Calculated volume per atom and formation energy for crystals that contain chromium

Here are volume per atom and formation energy for 15 crystals that contain chromium. None of these are measured. They were calculated with PBE in VASP.

```
crystal       structure  volume per atom (Å³)  formation energy (eV/atom)
LuCrSn4            Cmmm                 24.48                      -0.115
Pr3CrCu2       I4_1/amd                 23.69                       0.136
Hf13Cr6Fe7         R-3m                 16.15                      -0.091
HoCrCoSi2          Ibam                 15.17                      -0.479
YSc2Cr9            R-3m                 14.83                       0.202
ZrCr6Ga6           Immm                 14.38                      -0.124
YCr6SiGe5          Cmcm                 14.25                      -0.226
TaCr2       cubic Laves                 13.86                      -0.113
VCr4P3           I4/mcm                 11.58                      -0.484
Cr3Si             Pm-3n                 11.40                      -0.346
Cr6Co6C           Fd-3m                 10.62                       0.116
Cr3Co3B           Fd-3m                 10.52                       0.101
Li2MnCr3O8       P6_3mc                  9.69                      -1.981
V2MnCr3C8          Pmm2                  9.48                       0.373
Cr5B4C2            Cmmm                  8.05                      -0.093
```

The formation energy ranges from -1.981 eV/atom for Li2MnCr3O8 to 0.373 eV/atom for V2MnCr3C8. Knowing the formation energy of a crystal here does not help to guess its volume per atom. The formation energy of LuCrSn4 is -0.115 eV/atom. For TaCr2, it is -0.113 eV/atom, nearly the same. But the volume per atom values are 24.48 Å³ and 13.86 Å³.